Calculated volume per atom and density of crystals of two elements

The table lists the volume per atom and density of 14 crystals of two elements, calculated with PBE in VASP. Mean atomic masses are given for reference. They follow from the chemical formulas and are not results of the calculations.

| crystal | structure | volume per atom (Å³) | density (g/cm³) | mean atomic mass (u) |
|---|---|---|---|---|
| NiN2 | fluorite | 8.4 | 5.7 | 29 |
| Cu3H | Pm-3n | 11.2 | 7.1 | 48 |
| GeN | CsCl type | 11.2 | 6.4 | 43 |
| RhIr4 | I4/m | 14.4 | 20.1 | 174 |
| GaMo | P4/mmm | 15.4 | 8.9 | 83 |
| Be3Te | P6mm | 16.9 | 3.8 | 39 |
| Nb5O | F-43m | 18.3 | 7.3 | 80 |
| PtS | P4_2/mmc | 19.0 | 9.9 | 114 |
| Nb2As3 | P-3m1 | 19.1 | 7.1 | 82 |
| BeTe | I4/mmm | 19.2 | 5.9 | 68 |
| Dy3O2 | P4/mmm | 22.2 | 7.8 | 104 |
| Sc3Si2 | R-3c | 23.8 | 2.7 | 38 |
| Sr3W4 | Pm-3m | 29.2 | 8.1 | 143 |
| Ge3P2 | P-6m2 | 39.9 | 2.3 | 56 |

Of the crystals in the table, RhIr4 has the highest density at 20.1 g/cm³, and Ge3P2 has the lowest, at 2.3 g/cm³. Crystals with a higher density tend to have a higher mean atomic mass as well. One counterexample is NiN2, whose density of 5.7 g/cm³ is higher than that of Ge3P2 (2.3 g/cm³), although its mean atomic mass, 29 u, is lower than the 56 u of Ge3P2. Although its atoms are heavier, Ge3P2 is the less dense of the two because they take up more room, with a volume per atom of 39.9 Å³ against 8.4 Å³ for NiN2. Density is the mean atomic mass divided by the volume per atom, so the extra volume accounts for the result. Cu3H and BeTe also go against the trend. Cu3H has the higher density of the two, 7.1 g/cm³ against 5.9 g/cm³, and still its mean atomic mass is lower, with 48 u for Cu3H and 68 u for BeTe. BeTe is less dense than Cu3H even though its atoms are heavier. The reason is the volume per atom, which is 19.2 Å³ for BeTe and 11.2 Å³ for Cu3H. Since density is mean atomic mass divided by this volume, the larger volume outweighs the heavier atoms.